### Computed density of states near the Fermi level, surface energy and work function of films that contain gallium

Listed here are 15 films that contain gallium, each with its density of states near the Fermi level, surface energy and work function as calculated in VASP at the PBE level.

| crystal | crystal structure | film | DOS within 0.2 eV of the Fermi level (states/eV per atom) | surface energy (J/m²) | work function (eV) |
|---|---|---|---|---|---|
| GaSe(10-10) | NiAs type | 9.8 Å | 0.30 | 0.260 | 4.8 |
| GaCuTe2(11-20) | R-3m | 6.0 Å | 0.72 | 0.382 | 4.7 |
| GaAg2(10-10) | P-62m | 20.3 Å | 0.35 | 0.736 | 4.4 |
| NbGa3(100) | I4/mmm | 7.7 Å | 0.57 | 1.487 | 4.4 |
| Ga2Ni3Sb2(110) | C2/m | 3.6 Å | 0.58 | 0.736 | 4.4 |
| MnGaNiAg(110) | P4mm | 8.1 Å | 0.68 | 1.180 | 4.4 |
| V2Ga5(100) | P4/mbm | 4.5 Å | 1.06 | 1.529 | 4.3 |
| Al2Ga(001) | Immm | 4.3 Å | 0.42 | 0.908 | 4.3 |
| GaBi(110) | zinc blende | 6.8 Å | 0.14 | 0.331 | 4.2 |
| Ga2Co(001) | P4/mmm | 17.1 Å | 0.56 | 1.091 | 4.1 |
| GaSn(10-10) | NiAs type | 15.3 Å | 0.40 | 0.386 | 4.1 |
| Ga3Sn(010) | Cm | 10.5 Å | 0.25 | 0.281 | 4.0 |
| Al3Ga(010) | C2/m | 8.8 Å | 0.43 | 0.839 | 3.9 |
| BaGaCuP2(100) | I-4m2 | 5.9 Å | 0.29 | 0.749 | 3.7 |
| Sc2Ta2GaAs(110) | F222 | 9.1 Å | 0.62 | 1.633 | 3.7 |

The highest density of states near the Fermi level in the table belongs to V2Ga5(100) (1.06 states/eV per atom), and the lowest to GaBi(110) (0.14 states/eV per atom). Crystals with a higher density of states near the Fermi level mostly have a higher surface energy as well, although the trend is not strict. One exception to this is GaCuTe2(11-20), which has a higher density of states near the Fermi level than Al2Ga(001) (0.72 states/eV per atom against 0.42 states/eV per atom), yet its surface energy of 0.382 J/m² is lower than the 0.908 J/m² of Al2Ga(001). NbGa3(100) and Ga2Ni3Sb2(110) have nearly the same density of states near the Fermi level, 0.57 states/eV per atom and 0.58 states/eV per atom, yet their surface energy differs clearly, at 1.487 J/m² and 0.736 J/m².